For 6 crystals of space group C222, the following table gives the lattice parameter c and electronic permittivity. These values come from calculations with r2SCAN, carried out in the unnamed code.

```
crystal     c (Å)  electronic relative permittivity
Zr3HfO8      5.67                             4.059
HfSn3O8      5.63                             3.758
AlGa5P6      5.46                             9.008
HfTi3O8      5.42                             5.425
HfSi3O8      5.13                             3.402
Al2Ga4P3N3   4.98                             7.819
```

AlGa5P6 stands out with an electronic permittivity of 9.008, the highest in the table, while the electronic permittivity of HfSi3O8, at 3.402, is the lowest. For this set of crystals, the lattice parameter c and the electronic permittivity vary largely independently of one another.